# Computed effective hole mass, formation energy and elastic constant C12 in crystals that contain caesium

For this exercise I calculated the effective hole mass, formation energy and elastic constant C12 of 10 crystals that contain caesium with r2SCAN, running VASP, and collected the results in the table below. The formula alone fixes the mean atomic mass, so this column does not depend on the calculations.

\begin{tabular}{lrrrrr}
\hline
crystal & structure & hole mass (mₑ) & formation energy (eV/atom) & C12 (GPa) & mean atomic mass (u) \\
\hline
CsMg4As2P & P4/mmm & 1.00 & -0.8256 & 14.97 & 51.4 \\
Cs2PtCl6 & Fm-3m & 3.59 & -1.5080 & 9.03 & 74.8 \\
CsKCdSe2 & P-4m2 & 1.28 & -0.8014 & 20.02 & 88.5 \\
CsPbCl3 & cubic perovskite & 0.21 & -1.7526 & 8.45 & 89.3 \\
Cs2AgSbBr6 & Fm-3m & 0.36 & -1.3605 & 16.93 & 97.5 \\
CsGeI2Br & P4/mmm & 0.06 & -1.1363 & 5.98 & 107.8 \\
CsPbBr3 & cubic perovskite & 0.17 & -1.5918 & 6.79 & 116.0 \\
CsMgBi & P4/nmm & 0.45 & -0.6300 & 5.97 & 122.1 \\
CsSnI3 & cubic perovskite & 0.05 & -1.1839 & 5.29 & 126.5 \\
CsPbI3 & cubic perovskite & 0.15 & -1.3076 & 4.90 & 144.2 \\
\hline
\end{tabular}

A higher mean atomic mass tends to come with a lower elastic constant C12 here, although the pattern is not strict. There are exceptions, such as CsKCdSe2 and CsMg4As2P: CsKCdSe2 has the higher mean atomic mass (88.5 u against 51.4 u), yet its elastic constant C12 is higher (20.02 GPa against 14.97 GPa). The elastic constant C12 ranges from 4.90 GPa for CsPbI3 up to 20.02 GPa for CsKCdSe2. CsKCdSe2 and CsPbCl3 have nearly the same mean atomic mass (88.5 u and 89.3 u) but clearly different elastic constants C12 (20.02 GPa and 8.45 GPa). Take the series CsPbCl3 8.45 GPa, CsPbBr3 6.79 GPa, CsPbI3 4.90 GPa. One element goes down its group step by step, and each step lowers the elastic constant C12.